The table below covers 8 crystals that contain indium. Its columns give the density, volume per atom and band gap. None of these values was measured. They come from WC calculations in Quantum ESPRESSO 7.5.

```json
[
  {"crystal": "In2Ni2Au", "structure": "P3m1", "density (g/cm³)": 10.870, "volume per atom (Å³)": 16.620, "band gap (eV)": 0.000},
  {"crystal": "InCu2Ag", "structure": "P-3m1", "density (g/cm³)": 9.275, "volume per atom (Å³)": 15.655, "band gap (eV)": 0.000},
  {"crystal": "InAs", "structure": "rock salt", "density (g/cm³)": 6.953, "volume per atom (Å³)": 22.657, "band gap (eV)": 0.000},
  {"crystal": "ZnIn2O4", "structure": "spinel", "density (g/cm³)": 6.718, "volume per atom (Å³)": 12.677, "band gap (eV)": 1.239},
  {"crystal": "InHO2", "structure": "Pa-3", "density (g/cm³)": 6.492, "volume per atom (Å³)": 9.452, "band gap (eV)": 1.627},
  {"crystal": "MgIn3", "structure": "Cu3Au type", "density (g/cm³)": 6.367, "volume per atom (Å³)": 24.041, "band gap (eV)": 0.000},
  {"crystal": "InAs", "structure": "wurtzite", "density (g/cm³)": 5.574, "volume per atom (Å³)": 28.260, "band gap (eV)": 0.000},
  {"crystal": "Sc3InO", "structure": "Pm-3m", "density (g/cm³)": 5.195, "volume per atom (Å³)": 16.985, "band gap (eV)": 0.000}
]
```

Compare the volume per atom with the band gap. On the whole, a larger volume per atom comes with a smaller band gap. The largest volume per atom belongs to InAs (wurtzite) (28.260 Å³). The smallest volume per atom belongs to InHO2 (9.452 Å³). Among the crystals that contain oxygen, 3 in all, the mean volume per atom is 13.038 Å³. Among the others it is 21.447 Å³. With WC, calculated band gaps tend to come out smaller than measured values.